### Computed values for crystals of space group Fm-3m: band gap and mean nearest-neighbour distance

For 20 crystals of space group Fm-3m, the band gap and mean nearest-neighbour distance were calculated with LDA using ABINIT, and the results are collected in the following table. Band gaps from LDA tend to be smaller than measured band gaps.

| crystal | band gap (eV) | mean nearest-neighbour distance (Å) |
|---|---|---|
| Pd6SnPb | 0.000 | 2.81 |
| Cs2AgSbCl6 | 0.955 | 2.80 |
| Ta3W | 0.000 | 2.78 |
| Ta3V | 0.000 | 2.75 |
| TaW3 | 0.000 | 2.73 |
| TaNbIr6 | 0.000 | 2.73 |
| TaV3 | 0.000 | 2.61 |
| Li3As | 1.235 | 2.59 |
| Sc6InSnC2 | 0.000 | 2.41 |
| SrZr2PbO6 | 3.006 | 2.22 |
| Ba2ScNbO6 | 2.749 | 2.17 |
| Ba2CdWO6 | 3.024 | 2.14 |
| K2TaNbO6 | 1.823 | 2.13 |
| Li2TaNbO6 | 1.994 | 2.11 |
| SrTi2PbO6 | 1.936 | 2.09 |
| CaPbF6 | 3.767 | 2.07 |
| Sr2TaAlO6 | 3.704 | 2.06 |
| Sr2NbAlO6 | 3.075 | 2.06 |
| Sr2VAlO6 | 1.326 | 2.02 |
| CaSiF6 | 7.483 | 1.74 |

As a rule, though not without exceptions, the crystals whose mean nearest-neighbour distance is larger are those whose band gap is smaller. The comparison of Ba2CdWO6 with Sr2VAlO6 runs against this pattern. Although Ba2CdWO6 has a larger mean nearest-neighbour distance (2.14 Å versus 2.02 Å), its band gap of 3.024 eV is larger than that of Sr2VAlO6 (1.326 eV). The series Sr2VAlO6 1.326 eV, Sr2NbAlO6 3.075 eV, Sr2TaAlO6 3.704 eV differs only in one element, taken from successive rows of the same group, and its band gap increases throughout.